Calculated change in volume per atom, maximum atomic spin moment and maximum gap near the Fermi level for point defects in crystals that contain oxygen

We calculated change in volume per atom, maximum atomic spin moment and maximum gap near the Fermi level for 7 point defects in crystals that contain oxygen. The method was HSEsol, and the program was the unnamed code.

\begin{tabular}{lrrrrr}
\hline
crystal & crystal structure & defect & change in volume (\%) & max. spin moment of an atom (μB) & max. gap near the Fermi level (eV) \\
\hline
LiNbO3 & R-3 & Ru-doped, cell of 40 atoms & -0.9 & 1.696 & 3.0 \\
Y2O3 & Ia-3 & Pb-doped, cell of 40 atoms & 0.7 & 0.223 & 2.8 \\
SiO2 & Ibam & H-doped, cell of 54 atoms & 3.8 & 0.132 & 3.9 \\
Ca2Nb2O7 & Fd-3m & Na-doped, cell of 44 atoms & 0.1 & 0.462 & 2.3 \\
ZrO2 & P2\_1/c & Sb-doped, cell of 48 atoms & 0.6 & 0.199 & 2.5 \\
Ta2O5 & Cmmm & 10\% H & -0.3 & 0.175 & 3.4 \\
BiFeO3 & R3c & Ag-doped, cell of 40 atoms & 1.4 & 4.037 & 1.8 \\
\hline
\end{tabular}

In these data, the maximum atomic spin moment does not follow the change in volume per atom in any clear way.